Minimum direct gaps of crystals of space group I-42d

The minimum direct gaps in the following table were computed in VASP 6.6.1 with r2SCAN, for 11 crystals of space group I-42d. The structures used here come from an earlier relaxation with PBE, not with the method used for these values. The mean atomic mass is given by the formula alone, so it is not a calculated result.

| crystal | mean atomic mass (u) | minimum direct gap (eV) |
|---|---|---|
| HfS2 | 80.87 | 2.91 |
| AlCuS2 | 38.66 | 2.12 |
| ScInN2 | 46.95 | 2.63 |
| MnCdS2 | 57.87 | 2.12 |
| ZnGeAs2 | 71.96 | 0.31 |
| MnCdTe2 | 105.64 | 2.03 |
| SiO2 | 20.03 | 6.34 |
| InBN2 | 38.41 | 2.12 |
| MnCdSe2 | 81.32 | 1.78 |
| MgSiN2 | 20.10 | 4.25 |
| MgHfN2 | 57.70 | 3.07 |

Looking down the columns, the crystals with the higher mean atomic mass usually have the smaller minimum direct gap. HfS2 and AlCuS2 go against this. The mean atomic mass of HfS2 is higher (80.87 u against 38.66 u), but its minimum direct gap is larger than that of AlCuS2 (2.91 eV against 2.12 eV). The same happens with MgHfN2 and InBN2. Although MgHfN2 has a higher mean atomic mass than InBN2 (57.70 u versus 38.41 u), it has a minimum direct gap of 3.07 eV, which is larger than the 2.12 eV found for InBN2. The smallest minimum direct gap belongs to ZnGeAs2, at 0.31 eV. The largest belongs to SiO2, at 6.34 eV. No uniform trend of the minimum direct gap accompanies the steps down the group in MnCdS2 2.12 eV, MnCdSe2 1.78 eV, MnCdTe2 2.03 eV.